Calculated lattice parameter c and mean nearest-neighbour distance of crystals of space group Cmm2

The table lists the lattice parameter c and mean nearest-neighbour distance of 7 crystals of space group Cmm2. All values were calculated with HSE06 in the unnamed plane-wave code.

```
crystal      c (Å)  mean nearest-neighbour distance (Å)
Zr2TiSiO8   6.0969                               1.8901
Zr2TiGeO8   6.1776                               1.9445
Zr2HfTiO8   6.3416                               2.0172
MnCu3Se2S2  5.5963                               2.2748
FeCu3Se2S2  5.5348                               2.2956
Cu3AsSe2S2  5.4305                               2.3016
YScAg2S4    3.9642                               2.5919
```

Among these crystals, the lattice parameter c is largest for Zr2HfTiO8 (6.3416 Å). It is smallest for YScAg2S4 (3.9642 Å). As a rule, a larger lattice parameter c goes with a smaller mean nearest-neighbour distance in this table. Zr2HfTiO8 and Zr2TiSiO8 form an exception. Zr2HfTiO8 has the larger lattice parameter c of the two, with 6.3416 Å against 6.0969 Å. Its mean nearest-neighbour distance, however, is larger, with 2.0172 Å against 1.8901 Å. Of the crystals in the table, 4 contain sulfur. For these, the lattice parameter c averages 5.1315 Å. For the rest, it averages 6.2054 Å.